# Films that contain barium: surface energy, ionisation energy, electron affinity and minimum direct gap

Calculated quantities: surface energy, ionisation energy, electron affinity and minimum direct gap. Set: 16 films that contain barium. Method: r2SCAN. Program: GPAW.

| crystal | crystal structure | film | surface energy (J/m²) | ionisation energy (eV) | electron affinity (eV) | minimum direct gap (eV) |
|---|---|---|---|---|---|---|
| BaBr2(001) | Pnma | 4.9 Å | 0.15 | 7.7 | 2.103 | 5.8 |
| CsBaI3(010) | Pnma | 10.5 Å | 0.20 | 6.1 | 1.884 | 4.2 |
| BaMoS4(001) | I4_1/a | 4.1 Å | 0.20 | 6.1 | 4.179 | 2.1 |
| BaTeO3(001) | P2_1/m | 20.3 Å | 0.21 | 5.3 | 2.244 | 3.1 |
| BaSnS2(010) | P2_1/c | 12.1 Å | 0.25 | 4.0 | 1.730 | 2.3 |
| BaTeS2(100) | P-42_1m | 7.2 Å | 0.29 | 5.7 | 3.920 | 1.8 |
| BaCSNCl(010) | P2_1/m | 9.3 Å | 0.31 | 5.9 | 1.430 | 4.5 |
| BaO2(001) | I4/mmm | 3.4 Å | 0.36 | 4.4 | 1.328 | 3.3 |
| BaGeO3(001) | P2_12_12_1 | 12.8 Å | 0.42 | 5.4 | 1.275 | 4.2 |
| Ba2PdO3(001) | Immm | 19.8 Å | 0.49 | 2.4 | 2.053 | 0.7 |
| BaClF(100) | P4/nmm | 10.9 Å | 0.51 | 6.3 | 0.666 | 5.6 |
| BaCd2As2(10-11) | P-3m1 | 13.9 Å | 0.72 | 4.5 | 3.791 | 0.7 |
| BaAgAs(11-20) | P6_3/mmc | 11.4 Å | 0.80 | 3.5 | 3.230 | 0.3 |
| Ba2CaMoO6(110) | Fm-3m | 11.8 Å | 1.01 | 5.1 | 2.748 | 2.5 |
| Ba2YTaO6(110) | Fm-3m | 6.0 Å | 1.43 | 5.2 | 2.528 | 2.6 |
| Ba2YNbO6(110) | Fm-3m | 9.0 Å | 1.44 | 5.5 | 2.787 | 2.7 |

The largest electron affinity in the table belongs to BaMoS4(001) (4.179 eV), the smallest to BaClF(100) (0.666 eV). Crystals with a larger minimum direct gap mostly have a smaller electron affinity. The tendency does not hold for BaBr2(001) compared with BaO2(001). Although the minimum direct gap of BaBr2(001) is larger (5.8 eV against 3.3 eV), its electron affinity, 2.103 eV, is larger than the 1.328 eV of BaO2(001). Ba2YNbO6(110) and Ba2PdO3(001) also run counter to the tendency. Of the two, Ba2YNbO6(110) has the larger minimum direct gap (2.7 eV versus 0.7 eV), while its electron affinity is larger (2.787 eV versus 2.053 eV).